# Data set: density and lattice parameter a of crystals with the spinel structure

Here we report the density and lattice parameter a for 15 crystals with the spinel structure, all calculated with MACE-MPA-0 using MACE 0.3.16.

```
crystal   density (g/cm³)    a (Å)
ZnIn2Se4             5.63  11.2941
In2CdS4              4.71  10.9869
Sc2CdS4              3.43  10.8540
ZnIn2S4              4.56  10.7212
Ti2CuS4              3.78  10.0388
Co2NiS4              4.94   9.3578
ZnIn2O4              6.44   9.0457
MgSc2O4              3.46   8.8147
FeRh2O4              6.71   8.6391
Al2GeO4              4.04   8.5607
Ga2CoO4              5.73   8.4750
Mg2TiO4              3.51   8.4725
Cr2CuO4              5.16   8.4169
AlCo2O4              4.89   8.2797
FeAl2O4              4.10   8.2587
```

Sc2CdS4 shows the lowest density (3.43 g/cm³), while FeRh2O4 shows the highest (6.71 g/cm³). The density varies without any clear dependence on the lattice parameter a. FeRh2O4 and Al2GeO4 have nearly the same lattice parameter a (8.6391 Å and 8.5607 Å) but clearly different densities (6.71 g/cm³ and 4.04 g/cm³).